Below are 12 crystals that contain oxygen with their band gap, effective electron mass and mean nearest-neighbour distance. All values were calculated with PBE using the unnamed code.

| crystal | structure | band gap (eV) | electron mass (mₑ) | mean nearest-neighbour distance (Å) |
|---|---|---|---|---|
| Gd2O3 | Ia-3 | 2.889 | 1.362 | 2.305 |
| SrSn2PbO6 | P4/mmm | 1.060 | 0.216 | 2.224 |
| SrSnO3 | I4/mcm | 1.583 | 0.288 | 2.186 |
| TaInGe2O6 | P4/mmm | 0.767 | 0.278 | 2.133 |
| Mg6ZnO7 | R-3m | 3.337 | 0.417 | 2.128 |
| Zr3HfO8 | C222 | 3.993 | 0.650 | 2.079 |
| CaZn4CdO6 | Cm | 0.883 | 0.184 | 2.025 |
| LaLuAl2O6 | I-42m | 3.881 | 0.746 | 2.007 |
| HfGeO4 | P-4m2 | 0.997 | 0.243 | 1.955 |
| BaSrO4 | P4/mmm | 2.624 | 0.598 | 1.891 |
| LiAlO2 | P4_12_12 | 4.630 | 0.477 | 1.819 |
| Na2MgC2O6 | R-3 | 4.486 | 1.173 | 1.561 |

The largest band gap in the table belongs to LiAlO2, at 4.630 eV, and the smallest band gap belongs to TaInGe2O6, at 0.767 eV. Crystals with a larger effective electron mass tend to have a larger band gap as well. Gd2O3 doesn't follow this tendency: its effective electron mass is larger than that of LiAlO2 (1.362 mₑ against 0.477 mₑ), yet its band gap is smaller (2.889 eV against 4.630 eV).